The following table gives calculated values of formation energy, mean nearest-neighbour distance, band gap and density of states near the Fermi level for 12 crystals that contain barium. All calculations used PBEsol and were run in Quantum ESPRESSO 7.5.

```
crystal           structure  formation energy (eV/atom)  mean nearest-neighbour distance (Å)  band gap (eV)  DOS within 0.2 eV of the Fermi level (states/eV per atom)
BaIn4                I4/mmm                       -0.39                                 3.05            0.0                                                       0.28
BaTa2PbO6            P4/mmm                       -2.55                                 2.20            0.0                                                       0.34
Ba2NbRuO6            P4/mmm                       -2.49                                 2.15            0.0                                                       0.31
BaCa              CsCl type                        0.03                                 4.01            0.0                                                       1.68
BaNiCu2                 R3m                        0.00                                 2.54            0.0                                                       0.56
BaSrCuP2             Cmc2_1                       -0.79                                 2.60            0.0                                                       0.61
BaAl2In2               Imm2                       -0.31                                 2.91            0.0                                                       0.27
BaWO3      cubic perovskite                       -2.46                                 2.18            0.0                                                       0.33
Ba2VBiN4               P4mm                       -0.51                                 2.21            0.0                                                       0.15
BaHfSb2              I4/mmm                       -0.64                                 3.12            0.0                                                       0.83
BaSrNb2O6            P4/mmm                       -2.95                                 2.18            0.0                                                       0.25
Ba2Cu2CS              P-6m2                       -0.18                                 2.49            0.0                                                       0.32
```

A larger mean nearest-neighbour distance mostly goes with a higher formation energy in this table. Compare BaHfSb2 and BaNiCu2: the mean nearest-neighbour distance is 3.12 Å for BaHfSb2 and 2.54 Å for BaNiCu2, so BaHfSb2 has the larger mean nearest-neighbour distance. Its formation energy, however, is lower: -0.64 eV/atom against 0.00 eV/atom.

Calculations of this kind do not show whether all of these crystals can be made. Some of them exist only on paper.